Below are 11 films with (11-20) faces. For each one the table gives the mean nearest-neighbour distance, density of states near the Fermi level, work function and surface energy, as calculated with PBEsol in VASP 6.6.1.

| crystal | crystal structure | film | mean nearest-neighbour distance (Å) | DOS within 0.2 eV of the Fermi level (states/eV per atom) | work function (eV) | surface energy (J/m²) |
|---|---|---|---|---|---|---|
| ZrNbC2(11-20) | R-3m | 8.0 Å | 2.1652 | 0.3 | 3.55 | 3.4 |
| CrB2(11-20) | P6/mmm | 5.9 Å | 1.8626 | 0.4 | 5.62 | 2.8 |
| Ti2AlC(11-20) | P6_3/mmc | 4.6 Å | 2.2023 | 0.8 | 3.78 | 2.7 |
| HfTiN2(11-20) | P-6m2 | 7.4 Å | 2.0568 | 0.5 | 3.97 | 2.3 |
| AlNi(11-20) | R-3m | 9.5 Å | 2.4375 | 0.6 | 4.38 | 1.9 |
| TiRh(11-20) | WC type | 10.0 Å | 2.5857 | 1.3 | 4.00 | 1.9 |
| LiMoO2(11-20) | R-3m | 4.1 Å | 2.0054 | 0.5 | 3.05 | 1.9 |
| AuPd(11-20) | WC type | 4.2 Å | 2.6714 | 1.2 | 5.15 | 1.7 |
| Al4NiHg(11-20) | R-3m | 8.3 Å | 2.4170 | 0.4 | 4.46 | 1.3 |
| PdPtSnSb(11-20) | P3m1 | 8.2 Å | 2.6497 | 0.6 | 4.72 | 1.1 |
| AlBSbN(11-20) | R3m | 10.2 Å | 1.7928 | 0.1 | 4.15 | 0.5 |

Of all entries, AuPd(11-20) has the largest mean nearest-neighbour distance at 2.6714 Å, and AlBSbN(11-20) has the smallest mean nearest-neighbour distance at 1.7928 Å. A larger mean nearest-neighbour distance mostly comes with a higher density of states near the Fermi level in this table, though not in every case. Exceptions exist. Take ZrNbC2(11-20): its mean nearest-neighbour distance, 2.1652 Å, is larger than that of LiMoO2(11-20), 2.0054 Å. Yet its density of states near the Fermi level, 0.3 states/eV per atom, is lower than that of LiMoO2(11-20), 0.5 states/eV per atom. The same happens with Al4NiHg(11-20) and HfTiN2(11-20): Al4NiHg(11-20) has a larger mean nearest-neighbour distance than HfTiN2(11-20) (2.4170 Å vs. 2.0568 Å) but a lower density of states near the Fermi level (0.4 states/eV per atom vs. 0.5 states/eV per atom).